Results for point defects in crystals that contain manganese: change in volume per atom, distance to the site's neighbours and maximum gap near the Fermi level

Below are calculated values of the change in volume per atom, distance to the site's neighbours and maximum gap near the Fermi level for 11 point defects in crystals that contain manganese. The method is PBEsol, and the program is Quantum ESPRESSO 7.5.

| crystal | crystal structure | defect | change in volume (%) | mean distance to neighbours (Å) | max. gap near the Fermi level (eV) |
|---|---|---|---|---|---|
| Li3MnO2F2 | Cmmm | Pt-doped, cell of 32 atoms | 3.830 | 2.00 | 0.4 |
| MnO | R-3m | Cl-doped, cell of 28 atoms | 3.336 | 2.49 | 0.9 |
| Ca2Mn3O8 | C2/m | Cr-doped, cell of 26 atoms | 0.354 | 1.93 | 0.3 |
| MgMnO3 | R-3 | Zn-doped, cell of 40 atoms | 0.084 | 2.12 | 1.8 |
| Na2Mn3O7 | P-1 | N-doped, cell of 24 atoms | -0.141 | 1.98 | 0.4 |
| Li2MnO2 | P-3m1 | 8.33% N | -0.723 | 2.07 | 0.3 |
| TiMnO3 | R3c | Cr-doped, cell of 40 atoms | -0.765 | 1.99 | 0.6 |
| MnS | R-3m | P-doped, cell of 28 atoms | -1.561 | 2.39 | 0.3 |
| MnSO4 | Cmcm | 4.17% N | -1.883 | 1.55 | 0.7 |
| ZrMnF6 | Fm-3m | In-doped, cell of 32 atoms | -2.649 | 2.10 | 1.8 |
| MnMoO4 | P2/c | V-doped, cell of 24 atoms | -4.027 | 1.92 | 0.5 |

Li2MnO2 with 8.33% N and In-doped ZrMnF6 have nearly the same distance to the site's neighbours, 2.07 Å and 2.10 Å. Their maximum gap near the Fermi level differs clearly, 0.3 eV against 1.8 eV. The data give no clear trend between the distance to the site's neighbours and the maximum gap near the Fermi level.